# Log entry, films that contain rhodium: mean nearest-neighbour distance and maximum atomic spin moment

Below are calculated mean nearest-neighbour distance and maximum atomic spin moment for 12 films that contain rhodium. The method throughout is PBEsol, and the code is VASP.

| crystal | crystal structure | film | mean nearest-neighbour distance (Å) | max. spin moment of an atom (μB) |
|---|---|---|---|---|
| VRh2Sn(100) | I4/mmm | 4.0 Å | 2.5798 | 0.000 |
| MnRh2Re(110) | – | 8 Å, Re at the surface | 2.5758 | 2.907 |
| TiFeRh2(110) | – | 8 Å, Ti at the surface | 2.5715 | 2.961 |
| Ni2Rh3(111) | – | 11 Å, Ni at the surface | 2.5493 | 0.582 |
| MnRh(110) | CsCl type | 4.2 Å | 2.5446 | 3.619 |
| Al2Fe3Rh5(110) | – | 10 Å, Al at the surface | 2.5335 | 3.156 |
| FeRh(110) | – | 8 Å, Fe at the surface | 2.5269 | 3.184 |
| MgFeRh2(110) | – | 8 Å, Mg at the surface | 2.5049 | 3.023 |
| CoRh(001) | C2/m | 4.3 Å | 2.4785 | 1.881 |
| Ni2Cu2Rh(001) | – | 12 Å, Rh at the surface | 2.4687 | 0.508 |
| Co2Rh(001) | – | 12 Å, Co at the surface | 2.4594 | 1.768 |
| CoNi2Cu2Rh(100) | – | 12 Å, Rh at the surface | 2.4263 | 1.671 |

We see no clear connection between the mean nearest-neighbour distance and the maximum atomic spin moment in these crystals. Although VRh2Sn(100) and MnRh2Re(110) are close in mean nearest-neighbour distance (2.5798 Å and 2.5758 Å), they are well apart in maximum atomic spin moment (0.000 μB and 2.907 μB).